We look at the net spin moment per atom and mean nearest-neighbour distance of 7 single layers that contain oxygen. The numbers are calculated, not measured. The method is PBE+D3(BJ), and the program is VASP.

```
crystal   net moment per atom (μB)  mean nearest-neighbour distance (Å)
CrCo3O8                       0.27                               1.8780
MnC2O6                        0.33                               1.3605
V2BrClO2                      0.67                               2.1095
Mn2CrO6                       0.89                               1.9151
V2WMoO10                      0.14                               1.7283
CoO2                          0.33                               1.8722
VClO                          0.67                               2.0834
```

The mean nearest-neighbour distance and the net spin moment per atom tend to go together. A larger mean nearest-neighbour distance mostly comes with a larger net spin moment per atom. One exception is CrCo3O8 against MnC2O6. CrCo3O8 has the larger mean nearest-neighbour distance (1.8780 Å against 1.3605 Å). Yet its net spin moment per atom is smaller: 0.27 μB against 0.33 μB.